Here you will find 9 single layers, each with its band gap, effective hole mass and effective electron mass as calculated in GPAW at the PBE level. All calculations start from structures that had already been relaxed with r2SCAN.

```
crystal     band gap (eV)  hole mass (mₑ)  electron mass (mₑ)
VReS4               1.091            3.03                0.52
ZrSn2S6             0.930            0.34                0.68
CdSnS2              1.769            0.65                0.38
ZrSn2Se3S3          0.552            0.33                0.54
VReSe4              0.985            1.49                0.60
CdSnTe2             1.054            0.78                0.32
ZrSn2SeS5           0.817            0.41                0.65
CdSnSe2             1.430            0.76                0.32
ZrSn2Se5S           0.394            0.32                0.52
```

The largest band gap belongs to CdSnS2, and the smallest to ZrSn2Se5S. Crystals with a larger band gap mostly have a larger effective hole mass as well. It does not hold for CdSnS2 and VReSe4. Here the crystal with the larger band gap, CdSnS2 (1.769 eV against 0.985 eV), is also the one whose effective hole mass is smaller (0.65 mₑ against 1.49 mₑ).